Screening crystals that contain aluminium by band gap and effective electron mass

This screening covered 17 crystals that contain aluminium. Their band gap and effective electron mass were computed with TASK in VASP and are collected in the table. Before these calculations, all structures were relaxed with a different method, HSE06. The mean atomic mass is not a calculated result. It follows directly from the chemical formula.

| crystal | structure | band gap (eV) | electron mass (mₑ) | mean atomic mass (u) |
|---|---|---|---|---|
| LaAlO3 | cubic perovskite | 4.855 | 0.59 | 42.8 |
| LaYAl2O6 | P4/mmm | 4.514 | 0.55 | 37.8 |
| AlBN2 | R3m | 4.364 | 0.40 | 16.5 |
| YAlO3 | cubic perovskite | 4.226 | 0.50 | 32.8 |
| Al2TeS2 | I4_1md | 3.816 | 0.47 | 49.1 |
| Sr3Al2O6 | I4/mmm | 3.801 | 1.18 | 37.5 |
| ZnAlNO | Pmc2_1 | 3.346 | 0.30 | 30.6 |
| ZnAlAsSe | R3m | 2.887 | 0.19 | 61.6 |
| AlCuSe2 | I-42d | 2.359 | 0.19 | 62.1 |
| ZnAlGaSiAs4 | I-4 | 2.210 | 0.35 | 61.2 |
| ScAlIn2N4 | Cmmm | 2.062 | 0.19 | 44.7 |
| AlCdNO | Pmc2_1 | 1.896 | 0.28 | 42.3 |
| Al2CuAsSe2 | I-4m2 | 1.868 | 0.32 | 58.4 |
| Al2CuAuSe4 | I-4 | 1.720 | 0.18 | 78.8 |
| Al2CuAsTe2 | I-4m2 | 1.675 | 0.31 | 74.6 |
| YAlIn2N4 | Cmmm | 1.369 | 0.16 | 50.2 |
| AlAuSe2 | I-42d | 1.313 | 0.15 | 95.5 |

There is a general trend for the effective electron mass and the band gap to rise together, although it does not hold for every crystal. The rule does not hold for every pair. Although Al2CuAsSe2 has the larger effective electron mass (0.32 mₑ, compared with 0.19 mₑ for ZnAlAsSe), its band gap of 1.868 eV is smaller than the 2.887 eV of ZnAlAsSe. Al2CuAsTe2 and AlCuSe2 also go against the tendency: Al2CuAsTe2 has the larger effective electron mass (0.31 mₑ against 0.19 mₑ), yet its band gap is smaller than that of AlCuSe2 (1.675 eV against 2.359 eV). At the two ends of the effective electron mass range stand Sr3Al2O6, at the top with 1.18 mₑ, and AlAuSe2, at the bottom with 0.15 mₑ. Mean effective electron mass: 0.57 mₑ for the 6 crystals that contain oxygen, 0.26 mₑ for all others.